The following values of maximum gap near the Fermi level and maximum atomic spin moment were computed for 12 point defects in crystals that contain oxygen. All calculations were performed with optB88-vdW in SIESTA. All structures used here had been relaxed beforehand, with r2SCAN.

| crystal | crystal structure | defect | max. gap near the Fermi level (eV) | max. spin moment of an atom (μB) |
|---|---|---|---|---|
| LiO | P6_3/mmc | Fe-doped, cell of 72 atoms | 0.554 | 3.0 |
| TiNiO3 | R-3 | Nb-doped, cell of 40 atoms | 0.846 | 1.5 |
| Sr2NiWO6 | I4/m | Zn-doped, cell of 40 atoms | 0.914 | 1.6 |
| SrAu2O4 | I4_1/a | Au vacancy, cell of 27 atoms | 1.101 | 0.6 |
| La2O3 | P-3m1 | 11.1% Si | 1.167 | 1.2 |
| YNbO4 | P2/c | Mo-doped, cell of 24 atoms | 2.314 | 0.7 |
| ZrTiPb2O6 | Pmm2 | 8.33% F | 2.322 | 0.7 |
| ScHfTaO6 | P4_2nm | Ta vacancy, cell of 35 atoms | 2.578 | 1.1 |
| MgO | rock salt | Ag-doped, cell of 32 atoms | 3.113 | 0.4 |
| YAlO3 | Imma | Y vacancy, cell of 39 atoms | 4.435 | 0.6 |
| Si3GeO8 | C2 | Al-doped, cell of 24 atoms | 4.569 | 0.2 |
| BPO4 | I-4 | Si-doped, cell of 30 atoms | 5.516 | 0.4 |

The largest maximum atomic spin moment in the table is found for Fe-doped LiO, at 3.0 μB, and the smallest maximum atomic spin moment for Al-doped Si3GeO8, at 0.2 μB. The maximum atomic spin moment and the maximum gap near the Fermi level are seen to move in opposite directions in most cases, so that crystals with a larger maximum atomic spin moment tend to show a smaller maximum gap near the Fermi level. An exception to this is found in the Ta vacancy in ScHfTaO6 and the Au vacancy in SrAu2O4. The maximum atomic spin moment of the Ta vacancy in ScHfTaO6 is larger (1.1 μB against 0.6 μB), yet its maximum gap near the Fermi level is larger, at 2.578 eV compared with 1.101 eV.